Listed below are the band gaps of 10 crystals of space group I-4m2, as calculated with MS2 using GPAW 26.7.0. All calculations were performed on structures previously relaxed with PBE. Unlike the other columns, the mean atomic mass is not obtained from the calculations but from the formula of each crystal.

| crystal | band gap (eV) | mean atomic mass (u) |
|---|---|---|
| Zr2TiSiO8 | 3.952 | 32.20 |
| ZrHfSi2O8 | 5.065 | 37.82 |
| ZrHfTiSiO8 | 4.082 | 39.47 |
| ZrHfSiGeO8 | 4.993 | 41.54 |
| Be2HgTe2Se | 0.976 | 92.13 |
| CsRb2KI2Br2 | 4.458 | 94.57 |
| Mg2HgTe2Se | 1.085 | 97.23 |
| GeBiSbSe4 | 0.000 | 102.75 |
| GeBiSbTe4 | 0.000 | 130.54 |
| SnBi2Te4 | 0.000 | 149.58 |

When the crystals are divided according to whether they contain bismuth, the mean band gap is 0.000 eV for the 3 that do and 3.516 eV for those that do not. In general, a larger band gap is accompanied by a lower mean atomic mass. This trend is not followed by ZrHfSiGeO8 and Zr2TiSiO8. For ZrHfSiGeO8, the band gap is 4.993 eV and the mean atomic mass is 41.54 u, while for Zr2TiSiO8 they are 3.952 eV and 32.20 u. Thus the band gap of ZrHfSiGeO8 is larger, but its mean atomic mass is higher.

No conclusion about the synthesis of all of these crystals can be drawn from calculations of this type, and some of them have been described only on paper.